# A comparison of point defects in crystals that contain oxygen by maximum gap near the Fermi level and change in volume per atom

In the table I have put together the maximum gap near the Fermi level and change in volume per atom of 13 point defects in crystals that contain oxygen. I calculated every value myself in the unnamed code at the r2SCAN+D3(BJ)-ATM level.

| crystal | crystal structure | defect | max. gap near the Fermi level (eV) | change in volume (%) |
|---|---|---|---|---|
| La2MgGeO6 | R-3 | In-doped, cell of 40 atoms | 4.815 | 3.28 |
| CaWO4 | I4_1/a | Ba-doped, cell of 24 atoms | 4.721 | 7.30 |
| Mg2SiO4 | P-3m1 | 25% In | 4.282 | 4.01 |
| HfW2O8 | P-3m1 | Ta-doped, cell of 33 atoms | 4.086 | 0.29 |
| LaVO4 | P2_1/c | Ta-doped, cell of 24 atoms | 3.864 | 1.78 |
| CaMoO4 | I4_1/a | W-doped, cell of 48 atoms | 3.830 | 0.03 |
| ZnAl2O4 | spinel | Ag-doped, cell of 56 atoms | 3.828 | 1.43 |
| KClO3 | P2_1/m | F-doped, cell of 40 atoms | 2.471 | 0.41 |
| SnO2 | P4_2/mnm | Ti-doped, cell of 24 atoms | 2.382 | -1.68 |
| ZnGeO3 | R3c | Ga-doped, cell of 40 atoms | 2.186 | 1.97 |
| KNbO3 | P4mm | F-doped, cell of 40 atoms | 2.057 | -0.18 |
| Ge2SnO6 | C2 | Bi-doped, cell of 36 atoms | 1.622 | 1.27 |
| HgO | Pnma | Bi-doped, cell of 32 atoms | 0.642 | -0.24 |

Crystals with a larger maximum gap near the Fermi level mostly have a larger change in volume per atom as well, though this is a tendency and not a strict rule. For Ta-doped HfW2O8 and Ga-doped ZnGeO3, the relation is reversed. The maximum gap near the Fermi level of Ta-doped HfW2O8 is larger (4.086 eV against 2.186 eV), but its change in volume per atom is smaller (0.29 % against 1.97 %). At the top of the range for maximum gap near the Fermi level is In-doped La2MgGeO6 with 4.815 eV, and at the bottom is Bi-doped HgO with 0.642 eV.